**Computed values for point defects in crystals that contain selenium: substitution energy and distance to the site's neighbours**

For 10 point defects in crystals that contain selenium, we collect here the substitution energy and distance to the site's neighbours as calculated with r2SCAN+SOC using the unnamed code.

| crystal | crystal structure | defect | substitution energy (eV) | mean distance to neighbours (Å) |
|---|---|---|---|---|
| Cu2ZnSnSe4 | I-42m | Li-doped, cell of 40 atoms | −1.839 | 2.496 |
| GaCuSiSe4 | I-4 | Cd-doped, cell of 35 atoms | 0.835 | 2.623 |
| Cu4SeO | P-43m | Bi-doped, cell of 24 atoms | 2.940 | 2.564 |
| CuAg2PSe4 | I-4 | As-doped, cell of 40 atoms | 0.261 | 2.388 |
| In2CuAsSe2 | I-4m2 | Sb-doped, cell of 30 atoms | 1.522 | 2.655 |
| Mo3Se4 | R-3 | I-doped, cell of 28 atoms | 0.044 | 2.797 |
| In2Ni3Se2 | R-3m | N-doped, cell of 28 atoms | 1.542 | 1.847 |
| PbSe2 | I4/mcm | Cl-doped, cell of 24 atoms | −0.378 | 2.960 |
| Sc2SeO2 | I4/mmm | I-doped, cell of 25 atoms | 1.358 | 3.395 |
| ZnCu2GeSe4 | I-42m | Al-doped, cell of 32 atoms | 0.081 | 2.415 |

The distance to the site's neighbours spans from 1.847 Å for N-doped In2Ni3Se2 up to 3.395 Å for I-doped Sc2SeO2. For these crystals, the substitution energy and the distance to the site's neighbours appear to vary independently of each other. All defects considered here are neutral. Their energies are for atoms exchanged with the pure elements.